## Computed elastic constant C11 and shear modulus across crystals that contain cobalt

Here you will find 15 crystals that contain cobalt together with their elastic constant C11 and shear modulus. Every value comes from a MACE-MPA-0 calculation run in MACE.

```
crystal                C11 (GPa)  shear modulus (GPa)
CoCu2Mo (P4mm)             236.1                 49.5
HfCoBi (half-Heusler)      246.3                 65.9
Ga2Fe3Co3Rh2 (P4mm)        270.9                 88.2
NbAl2Co (I-4m2)            182.7                 30.7
TiCoNiSnO6 (R3)            281.0                 72.5
FeCo2S4 (spinel)           258.3                 64.2
Fe2Co2NiPd (P4/mmm)        185.4                 54.1
CoAuSn2 (P-3m1)            144.9                 39.0
Fe4Co3Pt (P4/mmm)          273.9                 74.1
Co3RuSi3Ge (R3)            351.1                110.9
MgCo6Sn6 (P6/mmm)          187.8                 46.4
CoCu (R-3m)                331.1                 77.0
Fe2CoPd (P3m1)             231.0                 42.6
TiCoCu2 (P4mm)             176.3                 39.3
Al7Co4Cu3 (P3m1)           179.9                 51.5
```

As a rule of thumb for this set, the higher the shear modulus, the higher the elastic constant C11, with some exceptions. The trend does not hold for Al7Co4Cu3 and Fe2CoPd. Al7Co4Cu3 has a higher shear modulus than Fe2CoPd (51.5 GPa and 42.6 GPa). Its elastic constant C11 of 179.9 GPa is still lower than the 231.0 GPa of Fe2CoPd. Among the crystals in the table, Co3RuSi3Ge has the highest shear modulus at 110.9 GPa, and NbAl2Co has the lowest at 30.7 GPa.